## Results for crystals of three elements: formation energy and maximum zone-centre phonon frequency without LO shift

The table lists the formation energy and maximum zone-centre phonon frequency without LO shift of 9 crystals of three elements, calculated with PET-OMAD-S in UPET. The mean atomic mass is not a calculated result but follows from the formula.

| crystal | structure | formation energy (eV/atom) | mean atomic mass (u) | max. phonon at Γ, no LO shift (cm⁻¹) |
|---|---|---|---|---|
| BaSrBi6 | P4/mmm | -0.52 | 184.9 | 114.7 |
| In6Sb5P | P-3m1 | 0.01 | 110.7 | 164.1 |
| La3C2I | P-3m1 | -0.41 | 94.6 | 399.7 |
| ZnInGe | half-Heusler | 0.18 | 84.3 | 134.0 |
| Ta2Nb3P5 | R-3m | -0.63 | 79.5 | 413.8 |
| TaNbC2 | P-6 | -0.16 | 74.5 | 747.4 |
| Y3Mg2Sn | P-3m1 | -0.38 | 72.3 | 226.9 |
| Al3Si6N11 | P4bm | -0.88 | 20.2 | 1287.6 |
| AlB2N3 | P3m1 | -1.08 | 15.1 | 1148.1 |

Of all entries, Al3Si6N11 reaches the highest maximum zone-centre phonon frequency without LO shift (1287.6 cm⁻¹) and BaSrBi6 the lowest (114.7 cm⁻¹). Crystals with a higher maximum zone-centre phonon frequency without LO shift mostly have a lower mean atomic mass. Ta2Nb3P5 and Y3Mg2Sn run against this tendency: Ta2Nb3P5 has the higher maximum zone-centre phonon frequency without LO shift (413.8 cm⁻¹ against 226.9 cm⁻¹), yet its mean atomic mass is higher, 79.5 u against 72.3 u.